Using the unnamed code with rVV10, the maximum shift of a host atom and density of states near the Fermi level were calculated for 10 point defects in crystals that contain molybdenum, and the results are gathered in the table.

<table>
<tr><th>crystal</th><th>crystal structure</th><th>defect</th><th>max. shift of a host atom (Å)</th><th>DOS within 0.4 eV of the Fermi level (states/eV per atom)</th></tr>
<tr><td>TaMoSe4</td><td>Cm</td><td>Se vacancy (site 1 of 4), cell of 35 atoms</td><td>0.442</td><td>0.479</td></tr>
<tr><td>MoSnSe2S2</td><td>P3m1</td><td>Mo vacancy (site 2 of 2), cell of 35 atoms</td><td>0.402</td><td>0.445</td></tr>
<tr><td>VMoSe4</td><td>P-6m2</td><td>V-on-Mo antisite, cell of 24 atoms</td><td>0.049</td><td>0.422</td></tr>
<tr><td>NbVMo2S8</td><td>P-6m2</td><td>Nb-on-Mo antisite, cell of 36 atoms</td><td>0.039</td><td>0.413</td></tr>
<tr><td>Mo4Te5Se3</td><td>Pm</td><td>Mo-on-Se antisite (site 1 of 3), cell of 24 atoms</td><td>0.267</td><td>0.410</td></tr>
<tr><td>MoTe2</td><td>P2_1/m</td><td>C interstitial, cell of 25 atoms</td><td>0.190</td><td>0.371</td></tr>
<tr><td>WMoTe4</td><td>Pm</td><td>W-on-Te antisite (site 6 of 8), cell of 24 atoms</td><td>0.253</td><td>0.362</td></tr>
<tr><td>NbMoTe4</td><td>P-6m2</td><td>H interstitial, cell of 25 atoms</td><td>0.130</td><td>0.341</td></tr>
<tr><td>NbMoS4</td><td>P-6m2</td><td>O interstitial, +3% biaxial strain in the (0001) plane, cell of 25 atoms</td><td>0.318</td><td>0.304</td></tr>
<tr><td>TiWMo2Te8</td><td>Imm2</td><td>W interstitial, cell of 25 atoms</td><td>0.752</td><td>0.272</td></tr>
</table>

The highest density of states near the Fermi level in the table belongs to the Se vacancy in TaMoSe4 (0.479 states/eV per atom), and the lowest to the W interstitial in TiWMo2Te8 (0.272 states/eV per atom). Within this table, the density of states near the Fermi level and the maximum shift of a host atom show no clear relation to each other.